Data: density of states near the Fermi level, surface energy and work function of 6 films that contain platinum, each value calculated in GPAW with PBE.

| crystal | crystal structure | film | DOS within 0.2 eV of the Fermi level (states/eV per atom) | surface energy (J/m²) | work function (eV) |
|---|---|---|---|---|---|
| CoPtSeO(11-20) | R3m | 9.4 Å | 0.6 | 0.46 | 4.9 |
| PdPtSiGe(010) | Pmc2_1 | 12.3 Å | 0.5 | 1.63 | 4.7 |
| NiPtGe2(010) | Pmc2_1 | 6.1 Å | 0.6 | 1.53 | 4.7 |
| PtSb(11-20) | NiAs type | 10.6 Å | 0.5 | 0.75 | 4.6 |
| PdPt(101) | P4/mmm | 11.4 Å | 2.0 | 1.44 | 5.4 |
| Al3CuPt(11-20) | P3m1 | 6.4 Å | 0.3 | 1.19 | 4.6 |

Crystals with a larger work function mostly have a higher density of states near the Fermi level as well. The density of states near the Fermi level ranges from 0.3 states/eV per atom for Al3CuPt(11-20) to 2.0 states/eV per atom for PdPt(101).